**Crystals that contain fluorine: calculated minimum direct gaps**

Using VASP with PBE+U, we obtained the minimum direct gaps of 7 crystals that contain fluorine, listed below. We used structures previously relaxed at the PBEsol level. Mean atomic masses are taken from the chemical formulas rather than from the calculations.

```
crystal             mean atomic mass (u)  minimum direct gap (eV)
CdF2 (rutile)                         50                    2.906
MnF2 (rutile)                         31                    3.795
CoF2 (rutile)                         32                    3.915
NiF2 (rutile)                         32                    5.454
Rb2MgZnF6 (P4/mmm)                    37                    6.066
Ca3ZnF8 (Cmmm)                        28                    6.310
MgF2 (rutile)                         21                    7.026
```

Crystals with a larger minimum direct gap tend to have a lower mean atomic mass. The trend does not hold for Rb2MgZnF6 and MnF2. Although Rb2MgZnF6 has the larger minimum direct gap (6.066 eV versus 3.795 eV), its mean atomic mass of 37 u is higher than the 31 u of MnF2.